### Values of work function and density of states near the Fermi level for films with (110) faces

For 10 films with (110) faces, the table gives the work function and density of states near the Fermi level as calculated with vdW-DF-cx in VASP 6.6.1. The crystal structures had been relaxed beforehand with PBEsol.

| crystal | crystal structure | film | work function (eV) | DOS within 0.2 eV of the Fermi level (states/eV per atom) |
|---|---|---|---|---|
| V3PtRu2(110) | – | 13 Å, Pt at the surface | 5.141 | 1.1 |
| FeCo(110) | CsCl type | 9.9 Å | 5.010 | 0.7 |
| W(110) | bcc | 6.7 Å | 4.988 | 0.9 |
| Ta2V(110) | I4/mmm | 11.2 Å | 4.863 | 1.4 |
| ZrCdAu(110) | – | 10 Å, Cd at the surface | 4.242 | 0.9 |
| FeCo2Ni(110) | P4/mmm | 6.9 Å | 4.809 | 1.2 |
| TiMoSi2(110) | P2_1/m | 9.2 Å | 3.858 | 0.6 |
| PtGe2(110) | Pnnm | 12.7 Å | 4.431 | 0.4 |
| AlCo(110) | CsCl type | 12.0 Å | 5.010 | 0.5 |
| VRu(110) | – | 13 Å, Ru at the surface | 4.800 | 1.4 |

No crystal in the table exceeds the work function of V3PtRu2(110) (5.141 eV), and none falls below that of TiMoSi2(110) (3.858 eV). The density of states near the Fermi level does not follow the work function in any clear way here. W(110) and AlCo(110) have nearly the same work function, 4.988 eV and 5.010 eV, but clearly different values of density of states near the Fermi level, 0.9 states/eV per atom and 0.5 states/eV per atom.